### Table of density of states near the Fermi level and Fermi velocity for crystals that contain vanadium

The calculations covered 12 crystals that contain vanadium. They were done in VASP with LAK. The table records the density of states near the Fermi level and Fermi velocity for each.

\begin{tabular}{lrrr}
\hline
crystal & structure & DOS within 0.2 eV of the Fermi level (states/eV per atom) & mean Fermi velocity (×10⁵ m/s) \\
\hline
V2Ni & antifluorite & 1.82 & 2.31 \\
VRu & CsCl type & 1.49 & 3.15 \\
VSe & WC type & 0.89 & 2.96 \\
VAlNi2 & Heusler & 0.82 & 2.57 \\
TiVGe2 & R-3m & 0.77 & 2.63 \\
VH & rock salt & 0.76 & 2.66 \\
TaVSi2 & Pmmm & 0.52 & 6.01 \\
VAlMo & I4mm & 0.45 & 3.08 \\
TiVC2 & R-3m & 0.41 & 4.28 \\
VRe & CsCl type & 0.39 & 4.98 \\
VB2 & P6/mmm & 0.39 & 5.08 \\
LiVO2 & P4/mmm & 0.26 & 3.75 \\
\hline
\end{tabular}

- We saw a tendency in the table. Where the Fermi velocity was higher, the density of states near the Fermi level was mostly lower.
- Compare TaVSi2 with LiVO2. The Fermi velocity of TaVSi2 was 6.01 ×10⁵ m/s, that of LiVO2 was 3.75 ×10⁵ m/s. The density of states near the Fermi level came to 0.52 states/eV per atom and 0.26 states/eV per atom. So the density of states near the Fermi level of TaVSi2 was higher, against the tendency.
- VRu was another exception. Its Fermi velocity was higher than that of TiVGe2 (3.15 ×10⁵ m/s against 2.63 ×10⁵ m/s). Yet its density of states near the Fermi level was higher than that of TiVGe2 (1.49 states/eV per atom against 0.77 states/eV per atom).
- The density of states near the Fermi level was highest for V2Ni (1.82 states/eV per atom) and lowest for LiVO2 (0.26 states/eV per atom).